# Point defects in crystals that contain oxygen: gap between filled and empty levels and maximum atomic spin moment

Here are 9 point defects in crystals that contain oxygen, and for each one we've got the gap between filled and empty levels and maximum atomic spin moment, computed with SCAN using VASP. The geometries come from an earlier relaxation with r2SCAN.

| crystal | crystal structure | defect | gap between filled and empty levels (eV) | max. spin moment of an atom (μB) |
|---|---|---|---|---|
| Rb3NbO8 | I-42m | Rb interstitial, cell of 25 atoms | 2.05 | 0.51 |
| ZnGa2O4 | spinel | Zn vacancy, cell of 27 atoms | 0.38 | 0.43 |
| BiSbO4 | Cmmm | Cl-doped, cell of 24 atoms | 0.22 | 0.24 |
| Al2O3 | R-3c | Al vacancy, cell of 39 atoms | 0.17 | 0.54 |
| Al2SiO5 | P-1 | Zn-doped, cell of 32 atoms | 0.13 | 0.33 |
| MgCuO3 | R-3 | Mg vacancy, cell of 39 atoms | 0.00 | 0.86 |
| K3TaNb2O9 | Cm | 11.1% N | 0.00 | 0.62 |
| MgO | rock salt | close pair of N dopants, cell of 32 atoms | 0.00 | 0.59 |
| Y2TaNbO8 | C2 | Y vacancy (site 1 of 2), cell of 23 atoms | 0.00 | 0.60 |

The range of maximum atomic spin moment runs from 0.24 μB for Cl-doped BiSbO4 up to 0.86 μB for the Mg vacancy in MgCuO3. Crystals with a larger maximum atomic spin moment mostly have a smaller gap between filled and empty levels. One exception is the Rb interstitial in Rb3NbO8 against Cl-doped BiSbO4: the Rb interstitial in Rb3NbO8 has the larger maximum atomic spin moment (0.51 μB versus 0.24 μB), but its gap between filled and empty levels is larger, 2.05 eV versus 0.22 eV.